**Data set: maximum atomic spin moment, change in volume per atom and maximum gap near the Fermi level of phosphorus-doped crystals**

Each row holds one of 8 phosphorus-doped crystals, with its maximum atomic spin moment, change in volume per atom and maximum gap near the Fermi level as calculated by r2SCAN+D3(BJ)-ATM in the unnamed code.

<table>
<tr><th>crystal</th><th>crystal structure</th><th>defect</th><th>max. spin moment of an atom (μB)</th><th>change in volume (%)</th><th>max. gap near the Fermi level (eV)</th></tr>
<tr><td>CsCuC2</td><td>P4_2/mmc</td><td>P-doped, cell of 32 atoms</td><td>0.26</td><td>0.53</td><td>1.181</td></tr>
<tr><td>GaAgSe2</td><td>I-42d</td><td>P-doped, cell of 32 atoms</td><td>0.26</td><td>-1.06</td><td>0.728</td></tr>
<tr><td>MgO</td><td>I4/mmm</td><td>P-doped, +0.8% biaxial strain in the (001) plane, cell of 54 atoms</td><td>0.32</td><td>2.10</td><td>3.397</td></tr>
<tr><td>Ba2LaSbO6</td><td>R-3</td><td>P-doped, cell of 40 atoms</td><td>0.36</td><td>3.26</td><td>2.275</td></tr>
<tr><td>ZnGeO3</td><td>R3c</td><td>P-doped, cell of 40 atoms</td><td>0.38</td><td>4.37</td><td>1.153</td></tr>
<tr><td>LiTaO3</td><td>R3c</td><td>P-doped, cell of 40 atoms</td><td>0.42</td><td>4.12</td><td>1.185</td></tr>
<tr><td>BaZrO3</td><td>cubic perovskite</td><td>P-doped, cell of 40 atoms</td><td>0.47</td><td>2.96</td><td>1.397</td></tr>
<tr><td>TiO2</td><td>Pnma</td><td>P-doped, cell of 24 atoms</td><td>0.48</td><td>5.26</td><td>0.435</td></tr>
</table>

As a rule, though not without exceptions, the maximum atomic spin moment is larger where the change in volume per atom is larger. P-doped ZnGeO3 breaks the pattern relative to P-doped BaZrO3. Its change in volume per atom is larger (4.37 % against 2.96 %), while its maximum atomic spin moment is smaller (0.38 μB against 0.47 μB).